## Crystals that contain tin compared by estimated Vickers hardness, formation energy and elastic constant C44

The table below lists 11 crystals that contain tin with their estimated Vickers hardness, formation energy and elastic constant C44, all of them calculated with PBEsol in GPAW.

\begin{tabular}{lrrrr}
\hline
crystal & structure & estimated Vickers hardness (GPa) & formation energy (eV/atom) & C44 (GPa) \\
\hline
Si9Sn & I-4 & 8.4 & 0.037 & 67 \\
Si4GeSn & I-4m2 & 7.5 & 0.086 & 60 \\
Si3Sn & P-4m2 & 7.1 & 0.111 & 56 \\
Si5Sn & I-4m2 & 7.6 & 0.088 & 60 \\
Si7SnC8 & F-43m & 24.5 & -0.061 & 208 \\
Ge5Sn3 & P-43m & 5.1 & 0.035 & 42 \\
Si3Ge4Sn & P-43m & 7.2 & 0.059 & 58 \\
GeSn & P-3m1 & 3.3 & 0.118 & 22 \\
SnC & wurtzite & 13.7 & 0.739 & 75 \\
Si5Sn3 & P-43m & 6.3 & 0.130 & 52 \\
Si3GeSn2 & I-4m2 & 6.4 & 0.130 & 52 \\
\hline
\end{tabular}

Of all the crystals here, the elastic constant C44 is highest for Si7SnC8 (208 GPa) and lowest for GeSn (22 GPa). There is a tendency here: where the elastic constant C44 is higher, the estimated Vickers hardness is usually higher too.